The table below lists the maximum atomic spin moment and gap between filled and empty levels of 7 point defects in crystals that contain silicon, all calculated with vdW-DF in SIESTA. Each crystal structure was first relaxed with PBEsol, and the calculations started from these geometries.

| crystal | crystal structure | defect | max. spin moment of an atom (μB) | gap between filled and empty levels (eV) |
|---|---|---|---|---|
| HfSi3O8 | C2/m | 6.25% N | 0.8 | 1.4 |
| ScInSi2O7 | C2 | 7.14% N | 0.8 | 0.8 |
| Hf2SiGeO8 | I-4m2 | 12.5% N | 0.8 | 0.4 |
| Al2SiO5 | P-1 | Si vacancy (site 1 of 2), cell of 31 atoms | 0.9 | 0.3 |
| ZnSiN2 | R3m | N vacancy (next to 1 Si), cell of 27 atoms | 0.2 | 0.1 |
| Mg2SiGeN4 | P2_1 | S-doped, cell of 32 atoms | 0.3 | 0.1 |
| Si3N4 | P6_3/m | N vacancy (site 1 of 2), cell of 27 atoms | 0.2 | 0.0 |

The gap between filled and empty levels is largest for HfSi3O8 with 6.25% N, at 1.4 eV, and smallest for the N vacancy in Si3N4, at 0.0 eV. In most cases, the crystal with the larger maximum atomic spin moment also has the larger gap between filled and empty levels. The Si vacancy in Al2SiO5 and HfSi3O8 with 6.25% N go against this. The maximum atomic spin moment is larger for the Si vacancy in Al2SiO5 (0.9 μB) than for HfSi3O8 with 6.25% N (0.8 μB), whereas the gap between filled and empty levels of the Si vacancy in Al2SiO5, 0.3 eV, is smaller than that of HfSi3O8 with 6.25% N, 1.4 eV. Averaged over the 4 crystals that contain oxygen, the gap between filled and empty levels is 0.7 eV. For the remaining crystals the average is 0.1 eV.